## A survey of crystals of space group P-3m1 by calculated band gap, electronic permittivity and birefringence

The table below collects the calculated band gap, electronic permittivity and birefringence of 6 crystals of space group P-3m1, obtained with LDA in Quantum ESPRESSO. Prior to the calculations, PBEsol was used to relax the crystal structures.

```
crystal	band gap (eV)	electronic relative permittivity	birefringence, extraordinary less ordinary index
CaBe2N2	1.827	5.716	0.15
La2O3	3.753	4.840	-0.01
Y2O3	4.104	4.483	-0.04
MgBe2N2	4.074	4.657	0.08
ZnBe2N2	3.343	5.997	0.25
La2SeO2	2.268	5.727	0.02
```

The birefringence ranges from -0.04 for Y2O3 to 0.25 for ZnBe2N2. Broadly, the electronic permittivity and the birefringence move in the same direction: the higher the one, the higher the other, with some exceptions. One exception is La2O3: its electronic permittivity is higher than that of MgBe2N2 (4.840 against 4.657), yet its birefringence, -0.01, is lower than that of MgBe2N2, 0.08. On average, the birefringence is -0.01 for the 3 crystals that contain oxygen, against 0.16 for the rest.